Computed band gaps for crystals that contain mercury

Below are 8 crystals that contain mercury. The columns give their band gaps. These values come from HSE06 calculations in VASP 6.6.1. Before these calculations, the structures had been relaxed with PBEsol. The mean atomic mass is a property of the formula. The calculations do not produce it.

| crystal | mean atomic mass (u) | band gap (eV) |
|---|---|---|
| ZnCdHg2Te4 (P-42m) | 136.2 | 0.8 |
| Zn3CdHg4Te8 (Cm) | 133.2 | 0.7 |
| GaInHgTe4 (Aem2) | 127.9 | 1.0 |
| Hg6TeS5 (P31m) | 124.3 | 0.3 |
| Zn2CdHgTe4 (Cm) | 119.3 | 1.3 |
| NaCuHgTe2 (P-4m2) | 108.5 | 0.6 |
| Cu2HgSnSe4 (I-42m) | 95.3 | 0.3 |
| BaHgF4 (R-3m) | 69.0 | 4.2 |

The mean atomic mass and the band gap seem unrelated in this set.